# Table of formation energy and volume per atom for crystals that contain germanium

The formation energy and volume per atom of 11 crystals that contain germanium are given below. These values come from calculations with PBEsol in VASP.

| crystal | structure | formation energy (eV/atom) | volume per atom (Å³) |
|---|---|---|---|
| NiRu2SiGe2 | P3m1 | −0.245 | 12.94 |
| Ge7Sn | Pmn2_1 | 0.047 | 24.21 |
| Hf5GeN8 | F-43m | −1.493 | 12.47 |
| VSiGe | P4mm | −0.355 | 13.39 |
| Ge3Te2S | I4/mmm | −0.088 | 23.62 |
| HfNi6Si3Ge3 | P-6m2 | −0.507 | 12.54 |
| TaGe | I-4m2 | 0.242 | 17.49 |
| Ge4BiSb3Se10 | Pm | −0.218 | 25.81 |
| GeSnTeSe | P4/mmm | −0.175 | 26.51 |
| Ni6Si2Ge | P-6 | −0.543 | 11.03 |
| Zn2AuPdGe2 | R3m | −0.183 | 17.79 |

There is a general trend between the formation energy and the volume per atom. It is not strict, but a higher formation energy mostly means a larger volume per atom. TaGe and Ge4BiSb3Se10 run against this tendency. Although TaGe has the higher formation energy (0.242 eV/atom, compared with −0.218 eV/atom for Ge4BiSb3Se10), its volume per atom of 17.49 Å³ is smaller than the 25.81 Å³ of Ge4BiSb3Se10. Likewise, Ge7Sn does not follow the tendency when set beside GeSnTeSe. Its formation energy of 0.047 eV/atom is higher than the −0.175 eV/atom of GeSnTeSe. Its volume per atom of 24.21 Å³ is nevertheless smaller than the 26.51 Å³ of GeSnTeSe.